## Net spin moment per atom, formation energy and volume per atom of crystals that contain sodium

For 8 crystals that contain sodium, the net spin moment per atom, formation energy and volume per atom were obtained from PBE+U calculations carried out with VASP, and the results are collected in the following table.

```
crystal	structure	net moment per atom (μB)	formation energy (eV/atom)	volume per atom (Å³)
NaTlNiO2	P2_1/c	0.000	-1.06	15.0
Na4Fe3Ag2O6	C2/c	0.000	-1.22	13.9
Na4GaFeO5	Cmcm	0.000	-1.80	13.2
CsNa2CoF5	P4/mbm	0.333	-2.65	16.5
Na2CrCuF7	Imma	0.182	-2.73	13.1
Na2LiFe6F18	P321	0.111	-2.73	12.2
NaVMnF6	P4_2nm	0.778	-3.13	13.5
Na2MgMnF7	Imma	0.364	-3.18	13.0
```

For the 3 crystals that contain oxygen, the net spin moment per atom averages 0.000 μB. The other crystals have a mean value of 0.354 μB. A larger net spin moment per atom is usually accompanied by a lower formation energy in this table. An exception is CsNa2CoF5 compared with Na2LiFe6F18. Its net spin moment per atom is larger: 0.333 μB versus 0.111 μB. Its formation energy is higher: -2.65 eV/atom versus -2.73 eV/atom.